### Crystals that contain lead: calculated band gap and volume per atom

For 6 crystals that contain lead, we calculated the band gap and volume per atom with PBE+rVV10L, using VASP 6.6.1, and collect the results in the following table. Unlike the other columns, the mean atomic mass does not come from the calculations but simply from the formula.

| crystal | mean atomic mass (u) | band gap (eV) | volume per atom (Å³) |
|---|---|---|---|
| PbTe (rock salt) | 167.40 | 0.746 | 34.548 |
| PbSe (rock salt) | 143.09 | 0.325 | 29.426 |
| Pb4As (I4/mmm) | 180.74 | 0.000 | 28.957 |
| PbAs2Te2S2 (R-3m) | 96.62 | 0.410 | 25.857 |
| Ba3Hf2PbO9 (P4/mmm) | 74.68 | 0.749 | 15.212 |
| TiSnPb2O6 (P4/mmm) | 67.70 | 1.822 | 13.069 |

At the two ends of the range in band gap are TiSnPb2O6, with 1.822 eV, and Pb4As, with 0.000 eV. In most cases, a larger band gap goes together with a lower mean atomic mass. PbTe is an exception to this trend: its band gap is larger than that of PbSe (0.746 eV against 0.325 eV), yet its mean atomic mass is higher (167.40 u against 143.09 u). PbTe and Ba3Hf2PbO9 have nearly the same band gap (0.746 eV and 0.749 eV), but their mean atomic mass differs clearly: 167.40 u for PbTe and 74.68 u for Ba3Hf2PbO9.